## Calculated band gaps for crystals of space group Pm that contain oxygen

This table holds band gaps for 13 crystals of space group Pm that contain oxygen. The values come from LDA calculations run in Quantum ESPRESSO. The crystal structures had been relaxed with PBEsol before these calculations. The mean atomic mass is fixed by the chemical formula rather than computed.

| crystal | mean atomic mass (u) | band gap (eV) |
|---|---|---|
| HfV3O8 | 38.28 | 0.0 |
| HfSi2GeO8 | 36.27 | 2.0 |
| Si2GeSnO8 | 31.29 | 2.3 |
| TiV2WO8 | 38.47 | 0.0 |
| Zr3HfO8 | 48.35 | 4.3 |
| MgSc2Al2CdO8 | 29.18 | 2.9 |
| ZrWO5 | 50.72 | 0.6 |
| TaNbO5 | 50.55 | 1.7 |
| TiNb2WO8 | 45.46 | 0.0 |
| Pb2SeSO6 | 62.14 | 2.8 |
| K2TaNbO6 | 44.80 | 1.9 |
| In3Cu5O4 | 60.52 | 0.0 |
| TiNbVWO8 | 41.96 | 0.0 |

Sorting the crystals by mean atomic mass leaves the band gaps without a clear trend. The 3 crystals that contain vanadium have a mean band gap of 0.0 eV. The others average 1.8 eV. TiNb2WO8 and K2TaNbO6 have nearly the same mean atomic mass (45.46 u and 44.80 u) but clearly different band gaps: 0.0 eV and 1.9 eV.